## Results for sheets that contain selenium: electron affinity, band gap and ionisation energy

Below are 8 sheets that contain selenium, each with its electron affinity, band gap and ionisation energy as calculated with r2SCAN+rVV10 in VASP. All calculations use structures relaxed beforehand with r2SCAN+D3(BJ).

| crystal | form | electron affinity (eV) | band gap (eV) | ionisation energy (eV) |
|---|---|---|---|---|
| InSe | single layer | 3.639 | 2.03 | 5.7 |
| MoSe2 | single layer | 4.004 | 1.57 | 5.6 |
| MoSeS | single layer | 4.131 | 1.69 | 5.8 |
| Bi2Sb2Te5Se | 2 layers | 4.525 | 0.61 | 5.1 |
| BiSbTeSe2 | parallel, Se over Se | 4.695 | 1.01 | 5.7 |
| Sb2Se3 | 2 layers | 4.881 | 0.48 | 5.4 |
| HfSe2 | 3 layers | 5.026 | 0.86 | 5.9 |
| Bi2Se3 | 2 layers | 5.062 | 0.82 | 5.9 |

The band gap ranges from 0.48 eV for Sb2Se3 to 2.03 eV for InSe. Ranking the crystals by electron affinity and by band gap gives broadly opposite orders, with a larger electron affinity usually meaning a smaller band gap. The tendency does not hold between HfSe2 and Bi2Sb2Te5Se: the electron affinity is 5.026 eV for HfSe2 and 4.525 eV for Bi2Sb2Te5Se, but the band gap is 0.86 eV for HfSe2 and 0.61 eV for Bi2Sb2Te5Se, so HfSe2 has the larger band gap. Bi2Se3 and Sb2Se3 also depart from the tendency: Bi2Se3 has the larger electron affinity (5.062 eV against 4.881 eV), yet its band gap is larger (0.82 eV against 0.48 eV). For the 3 crystals that contain antimony, the mean band gap comes to 0.70 eV. The remaining crystals average 1.39 eV.